Computed formation energy and mean nearest-neighbour distance of some crystals that contain tin

Calculations with PBEsol in VASP give the formation energy and mean nearest-neighbour distance of the 13 crystals that contain tin collected in the table. Unlike the other columns, the mean atomic mass was not calculated but taken from the formula.

```
crystal       structure  mean atomic mass (u)  formation energy (eV/atom)  mean nearest-neighbour distance (Å)
Hf4Sn3           P6/mmm                   153                     −0.1332                                 2.84
Ag2Au3Pd4Sn3      P-3m1                   132                     −0.2766                                 2.75
CuAuSn2           P-31m                   124                     −0.1401                                 2.68
Cu2SnBi            Pmmn                   114                      0.1629                                 2.63
Ge5Sn2Te7          C2/m                   107                     −0.1339                                 2.95
Ni3CuAg2Sn2        Pmm2                    87                     −0.0578                                 2.59
Co6HgSn            R-3m                    84                      0.2502                                 2.51
Ge2SnSe3           Immm                    83                     −0.2933                                 2.79
Sr6GeSnO2          Imm2                    75                     −1.5311                                 2.69
Si4Ge7Sn3           R3m                    70                      0.0775                                 2.46
Si3GeSn2             Cm                    66                      0.1148                                 2.46
Sc9In2SnB3        P-3m1                    52                     −0.4922                                 2.50
CrSnO5               Pm                    36                     −1.4444                                 1.79
```

As a rule, though not always, the crystals whose mean atomic mass is higher are also those whose mean nearest-neighbour distance is larger. Not every pair fits, however. For Cu2SnBi and Ge2SnSe3 the mean atomic mass is 114 u and 83 u, and the mean nearest-neighbour distance is 2.63 Å and 2.79 Å, so the higher mean atomic mass here goes with the smaller mean nearest-neighbour distance.